### Films that contain oxygen, calculated surface energy, ionisation energy, mean nearest-neighbour distance and band gap

The surface energy, ionisation energy, mean nearest-neighbour distance and band gap of 9 films that contain oxygen were calculated with PBEsol, using GPAW 26.7.0, and are given in the table.

| crystal | crystal structure | film | surface energy (J/m²) | ionisation energy (eV) | mean nearest-neighbour distance (Å) | band gap (eV) |
|---|---|---|---|---|---|---|
| GeO2(100) | P4_2/mnm | 6.6 Å | 1.10 | 8.48 | 1.857 | 2.29 |
| YAsO4(110) | I4_1/amd | 5.0 Å | 0.85 | 7.62 | 1.804 | 3.57 |
| ZrTiO4(100) | C2 | 7.3 Å | 0.96 | 7.62 | 1.879 | 3.13 |
| SiO2(101) | rutile | 9.0 Å | 2.18 | 7.04 | 1.699 | 3.83 |
| CaSO4(001) | Cmcm | 3.5 Å | 0.40 | 6.86 | 1.640 | 4.94 |
| MgZn2O3(001) | Immm | 9.0 Å | 1.75 | 5.82 | 2.050 | 0.79 |
| TeO2(001) | P4_32_12 | 9.3 Å | 0.61 | 5.32 | 1.881 | 2.42 |
| ScOF(010) | P2_1/c | 7.7 Å | 2.07 | 3.85 | 1.991 | 2.71 |
| Cs2O(11-20) | R-3m | 6.2 Å | 0.22 | 2.41 | 2.617 | 0.86 |

GeO2(100) has the highest ionisation energy at 8.48 eV. Cs2O(11-20) has the lowest ionisation energy at 2.41 eV. A larger mean nearest-neighbour distance generally goes with a lower ionisation energy here, though not in every case. GeO2(100) and CaSO4(001) go against this: GeO2(100) has the larger mean nearest-neighbour distance (1.857 Å against 1.640 Å) but the higher ionisation energy (8.48 eV against 6.86 eV). For GeO2(100) and TeO2(001), mean nearest-neighbour distance nearly matches (1.857 Å vs 1.881 Å), but ionisation energy does not (8.48 eV vs 5.32 eV).